The table below lists the density of states near the Fermi level and net spin moment per atom of 9 crystals that contain germanium, which I calculated with PW91 in FLEUR MaX-R8.1. I did not relax the structures with the method used for these numbers. They were relaxed with PBEsol first.

```
crystal      structure  DOS within 0.2 eV of the Fermi level (states/eV per atom)  net moment per atom (μB)
ZrVGe2          P4/mmm                                                        0.8                       0.2
MnAlGe          P4/nmm                                                        0.5                       0.6
FeNiGe        P6_3/mmc                                                        1.0                       0.7
HoRu2Ge2        I4/mmm                                                        4.0                       0.7
FeGe          P6_3/mmc                                                        1.1                       0.9
MnNi2Ge        Heusler                                                        0.7                       1.0
MnPd2Ge        Heusler                                                        0.5                       1.0
Mn3GaCo3Ge        P4mm                                                        0.8                       1.2
Fe3Ge       Cu3Au type                                                        0.7                       1.6
```

I see no clear relation between net spin moment per atom and density of states near the Fermi level in this table. Of all entries, Fe3Ge comes out with the largest net spin moment per atom (1.6 μB). The smallest net spin moment per atom is that of ZrVGe2, at 0.2 μB.